### Substitution energy and maximum gap near the Fermi level for a set of point defects in crystals that contain aluminium

For each of 7 point defects in crystals that contain aluminium, the table gives substitution energy and maximum gap near the Fermi level. Values are results of PBE calculations carried out with ABINIT.

| crystal | crystal structure | defect | substitution energy (eV) | max. gap near the Fermi level (eV) |
|---|---|---|---|---|
| Al4C3 | C2/m | Zn-doped, +1.2% biaxial strain in the (11-20) plane, cell of 28 atoms | 2.582 | 0.97 |
| ScAlInN3 | P3m1 | C-doped, cell of 48 atoms | 3.797 | 0.71 |
| AlInP2 | P3m1 | Si-doped, cell of 36 atoms | 1.882 | 1.04 |
| YAl4GaN6 | Cm | Pb-doped, cell of 24 atoms | 5.106 | 1.14 |
| Al2Ga3As2P3 | Cm | Se-doped, cell of 30 atoms | 0.479 | 1.46 |
| AlGa2N3 | P3m1 | Si-doped, cell of 24 atoms | 0.312 | 2.18 |
| Al5GaN6 | Cm | Sn-doped, cell of 24 atoms | 5.423 | 2.55 |

At the upper end of the substitution energy range is Sn-doped Al5GaN6 with 5.423 eV. At the lower end is Si-doped AlGa2N3 with 0.312 eV. No clear relation between the maximum gap near the Fermi level and the substitution energy is apparent in this table. The mean substitution energy is 3.659 eV over the 4 crystals that contain nitrogen and 1.648 eV over all other entries. The defects are neutral. Their energies refer to atoms exchanged with the pure elements.